For 6 crystals of the CsCl type, the net spin moment per atom and Fermi velocity given in the table were obtained from r2SCAN calculations performed with GPAW 26.7.0. The crystal structures used in these calculations had previously been relaxed at the PBEsol level. The mean atomic mass is not a calculated result but follows directly from the chemical formula.

| crystal | net moment per atom (μB) | mean atomic mass (u) | mean Fermi velocity (×10⁵ m/s) |
|---|---|---|---|
| AlFe | 0.4 | 41 | 3.24 |
| TiCo | 0.4 | 53 | 4.37 |
| CoGe | 0.5 | 66 | 8.12 |
| HfCo | 0.5 | 119 | 5.94 |
| CoPt | 1.2 | 127 | 4.58 |
| MnPt | 2.3 | 125 | 7.65 |

A higher mean atomic mass is mostly found in crystals whose net spin moment per atom is also larger. For MnPt and CoPt the tendency does not hold. With 2.3 μB, the net spin moment per atom of MnPt is larger than the 1.2 μB of CoPt, yet its mean atomic mass, 125 u, is lower than 127 u.